### Calculated mean nearest-neighbour distance and surface energy of films that contain cobalt

Listed here are 7 films that contain cobalt together with their mean nearest-neighbour distance and surface energy, as calculated in MACE at the MACE-MPA-0 level.

```
crystal            crystal structure    film  mean nearest-neighbour distance (Å)  surface energy (J/m²)
CoNiPt2Si2(11-20)                R3m   7.7 Å                               2.2867                  1.658
CoNi2Si6(100)                 I4/mmm   3.8 Å                               2.3002                  1.402
CoGe(001)                      P2_13   9.3 Å                               2.3734                  1.270
V2MnCo(110)                   P4/mmm   8.1 Å                               2.4195                  2.277
Ti2MnCo(110)                  P4/mmm   4.2 Å                               2.4278                  2.054
FeCo2Ni2(100)                   C2/m  10.6 Å                               2.4342                  2.410
Al2CoRu(110)                  P4/mmm   4.1 Å                               2.4778                  2.131
```

Crystals with a larger mean nearest-neighbour distance generally have a higher surface energy as well, though not without exception. CoGe(001) and CoNiPt2Si2(11-20) run against this trend. The mean nearest-neighbour distance of CoGe(001) is larger (2.3734 Å versus 2.2867 Å), while its surface energy is lower (1.270 J/m² versus 1.658 J/m²). Of the crystals listed, FeCo2Ni2(100) has the highest surface energy (2.410 J/m²) and CoGe(001) the lowest (1.270 J/m²).